### Computed effective electron mass and volume per atom for crystals of space group Cm

The table below lists the effective electron mass and volume per atom of 10 crystals of space group Cm, as calculated with r2SCAN in VASP. The mean atomic mass is included for reference. It is obtained from the formula and does not depend on the calculations.

```
crystal        electron mass (mₑ)  volume per atom (Å³)  mean atomic mass (u)
Mg3Zn2Cd4Se9                 0.14                 26.50                    76
Cd6Te3Se2S                   0.10                 31.30                   104
Mg4TeS3                      0.28                 25.04                    40
Al2In4SbAs5                  0.05                 27.51                    84
AlGaInSb3                    0.05                 31.06                    96
Ge3Sb2Te3Se2S                0.15                 28.89                    94
Al4In2As3P3                  0.34                 23.29                    55
LaBi3O8                      1.72                 14.95                    74
ScIn3N4                      0.15                 15.35                    56
MgSi2SnN4                    0.57                 11.98                    32
```

Among all entries, the volume per atom is largest for Cd6Te3Se2S, with 31.30 Å³, and smallest for MgSi2SnN4, with 11.98 Å³. On the whole, volume per atom and mean atomic mass move in the same direction across the table, although individual crystals depart from this. One departure from the trend concerns Mg4TeS3 and LaBi3O8. With a volume per atom of 25.04 Å³, Mg4TeS3 lies above LaBi3O8 at 14.95 Å³, but its mean atomic mass, 40 u, is lower than that of LaBi3O8, 74 u. For the 3 entries that contain antimony, the mean volume per atom amounts to 29.15 Å³, as against 21.20 Å³ for the remainder.